The table below lists density, minimum direct gap and volume per atom for 9 crystals that contain germanium. All values were calculated at the PBEsol level with ABINIT 10.8.3.

```
crystal           structure  density (g/cm³)  minimum direct gap (eV)  volume per atom (Å³)
SiGe2                  P3m1              4.4                      0.5                21.786
SrGeO3     cubic perovskite              6.3                      1.0                10.985
HfGeSn2O8              Pmmm              7.3                      1.2                11.641
HfTiGe2O8              C2/m              6.7                      1.5                10.389
SiGe3O8                 R-3              6.2                      1.7                 8.332
HfGeO4                 R-3m              8.8                      2.1                 9.892
Ge3SnO8                  C2              4.2                      2.8                15.315
ZrHfGe2O8                P2              6.2                      3.6                12.196
Si3GeO8                 P-4              2.6                      5.2                15.217
```

- In general, the volume per atom is smaller where the density is higher. The relation is a tendency, not a rule.
- The tendency does not hold for HfGeSn2O8 compared with SiGe3O8. With a higher density (7.3 g/cm³, against 6.2 g/cm³ for SiGe3O8), HfGeSn2O8 has a larger volume per atom, 11.641 Å³ against 8.332 Å³.
- Despite its larger volume per atom, HfGeSn2O8 has the higher density. Its atoms are heavier on average (51 u against 31 u for SiGe3O8), and density is mean atomic mass divided by volume per atom.
- For the 4 crystals in the table that contain hafnium, the density averages 7.2 g/cm³. The remaining crystals average 4.7 g/cm³.